Below are the Fermi velocity and density of states near the Fermi level of 9 crystals that contain aluminium. The calculations used revPBE as implemented in SIESTA 5.4.2. Structure relaxation was done separately, with PBEsol, before these runs.

```
crystal,structure,mean Fermi velocity (×10⁵ m/s),DOS within 0.2 eV of the Fermi level (states/eV per atom)
AlCuAg2,P3m1,8.85,0.271
Be3Al,P-6m2,8.61,0.295
AlCu,R-3m,9.72,0.304
TiAl3,I4/mmm,4.64,0.433
NbAlMo,P3m1,4.07,0.543
TiAlCoRh,P4mm,2.55,0.608
Mn2ZnAl,P4/mmm,3.75,0.669
AlCo,R-3m,3.31,0.901
AlCo2Pt,Pmmm,2.29,1.178
```

The density of states near the Fermi level is highest for AlCo2Pt, at 1.178 states/eV per atom, and lowest for AlCuAg2, at 0.271 states/eV per atom. There is a tendency for the density of states near the Fermi level to be lower when the Fermi velocity is higher.

AlCu and AlCuAg2 go against this tendency. AlCu has the higher Fermi velocity (9.72 ×10⁵ m/s against 8.85 ×10⁵ m/s), yet its density of states near the Fermi level is higher: 0.304 states/eV per atom against 0.271 states/eV per atom. Averaged over the 3 crystals that contain cobalt, the density of states near the Fermi level is 0.896 states/eV per atom. For the rest it is 0.419 states/eV per atom.